Table of band gap and effective electron mass for crystals that contain oxygen

Scope: 6 crystals that contain oxygen. Quantities: band gap and effective electron mass. Method: PBE, run in SIESTA 5.4.2. Before these calculations, all structures had been relaxed with LDA. The mean atomic mass is given for reference. It comes from the formula, not from the calculations.

| crystal | band gap (eV) | electron mass (mₑ) | mean atomic mass (u) |
|---|---|---|---|
| MgZnAl4O8 (F-43m) | 4.867 | 0.374 | 23.3 |
| Ba4Zr3HfO12 (Im-3m) | 3.249 | 0.468 | 59.7 |
| ZrSnPb2O6 (R3m) | 3.012 | 0.345 | 72.0 |
| LaSc2BiO6 (P-3m1) | 1.452 | 0.526 | 53.4 |
| Mg2TiO4 (P4_122) | 3.610 | 4.180 | 22.9 |
| LaLuSc2O6 (P-3m1) | 3.131 | 0.916 | 50.0 |

As a rule, the band gap is smaller for the crystals whose mean atomic mass is higher. Compare MgZnAl4O8 and Mg2TiO4. The mean atomic mass is 23.3 u for MgZnAl4O8 and 22.9 u for Mg2TiO4, and the band gap is 4.867 eV for MgZnAl4O8 and 3.610 eV for Mg2TiO4. The crystal with the higher mean atomic mass thus has the larger band gap, against the tendency. The extremes of band gap are 4.867 eV for MgZnAl4O8 and 1.452 eV for LaSc2BiO6.